What follows is a table of elastic constant C44, elastic constant C12, elastic constant C33 and Debye temperature for 7 crystals that contain nitrogen, computed with PET-OMat-S in UPET.

```
crystal,structure,C44 (GPa),C12 (GPa),C33 (GPa),elastic Debye temperature (K)
NbW2CN2,P-6m2,203,202.15,737,620.83
ZrV6N7,R-3,18,165.56,382,399.25
ScAlN2,R-3m,129,126.01,468,891.44
AlGa6P4N3,R3m,51,51.40,222,462.40
Sr3GaN3,P6_3/m,38,28.01,114,352.83
ScV2BrN2,P-6m2,63,27.68,366,573.48
Sr3AlN3,P6_3/m,37,24.31,112,356.63
```

The Debye temperature is highest for ScAlN2 (891.44 K) and lowest for Sr3GaN3 (352.83 K). The Debye temperature and the elastic constant C33 mostly move together in this table, with a higher Debye temperature usually meaning a higher elastic constant C33. An example that does not fit is ScAlN2, whose Debye temperature of 891.44 K is higher than the 620.83 K of NbW2CN2, while its elastic constant C33, at 468 GPa, is lower than the 737 GPa of NbW2CN2.